### Crystals with the hcp structure: lattice parameter c, Fermi velocity and mean nearest-neighbour distance

Calculations with PBE in ABINIT 10.8.3 provided the lattice parameter c, Fermi velocity and mean nearest-neighbour distance of 9 crystals with the hcp structure, which are summarized in the table below.

```
crystal   c (Å)  mean Fermi velocity (×10⁵ m/s)  mean nearest-neighbour distance (Å)
Cs       8.8433                           5.295                               5.4605
Nb       5.2323                           4.695                               2.8695
Ta       5.1387                           4.698                               2.9013
Mg       5.1386                           9.975                               3.1681
Li       4.9897                           7.641                               3.0570
Mo       4.8930                           5.082                               2.7589
Ni       4.0903                           2.095                               2.4910
Sb       4.0710                          10.077                               3.1392
Co       4.0359                           3.621                               2.4785
```

- The mean nearest-neighbour distance ranges from 2.4785 Å for Co to 5.4605 Å for Cs.
- When the crystals are compared pairwise, the one with the higher Fermi velocity mostly has the larger mean nearest-neighbour distance too.
- An exception is found in Sb and Cs. The Fermi velocity is 10.077 ×10⁵ m/s for Sb and 5.295 ×10⁵ m/s for Cs, so Sb has the higher Fermi velocity, while its mean nearest-neighbour distance, 3.1392 Å, is smaller than that of Cs, 5.4605 Å.